The table gives calculated values of the mean nearest-neighbour distance and density for 10 crystals that contain arsenic. The calculations were done in UPET 0.3.1 with PET-MAD-S 1.6. The mean atomic mass in the table is not a result of the calculations. It follows directly from the formula of each crystal. These results do not show whether each crystal can be produced in practice, and some of the structures exist only on paper.

| crystal | mean atomic mass (u) | mean nearest-neighbour distance (Å) | density (g/cm³) |
|---|---|---|---|
| Ga4AsN3 (Cm) | 49 | 2.022 | 5.9 |
| Ga3InAsP3 (Amm2) | 61 | 2.412 | 4.6 |
| Al4GaSb3As2 (Cm) | 69 | 2.554 | 4.3 |
| AlIn3As3P (P3m1) | 78 | 2.534 | 4.9 |
| AlGa7Sb3As5 (Pm) | 78 | 2.491 | 5.2 |
| In8SbAs4PN2 (P1) | 87 | 2.406 | 5.8 |
| Ta3Nb3AsP5 (Cm) | 88 | 2.535 | 9.0 |
| CdAs (zinc blende) | 94 | 2.618 | 5.6 |
| Pd2As (Cmc2_1) | 96 | 2.548 | 10.2 |
| Ag4AsBr (R-3m) | 98 | 2.657 | 7.2 |

There is a general tendency for the mean nearest-neighbour distance and the mean atomic mass to rise together, so a larger mean nearest-neighbour distance usually comes with a higher mean atomic mass. Al4GaSb3As2 departs from this tendency: its mean nearest-neighbour distance is larger than that of In8SbAs4PN2 (2.554 Å against 2.406 Å), yet its mean atomic mass is lower (69 u against 87 u). Ga3InAsP3 and In8SbAs4PN2 are almost equal in mean nearest-neighbour distance, at 2.412 Å and 2.406 Å, yet they differ clearly in mean atomic mass, which is 61 u for Ga3InAsP3 and 87 u for In8SbAs4PN2.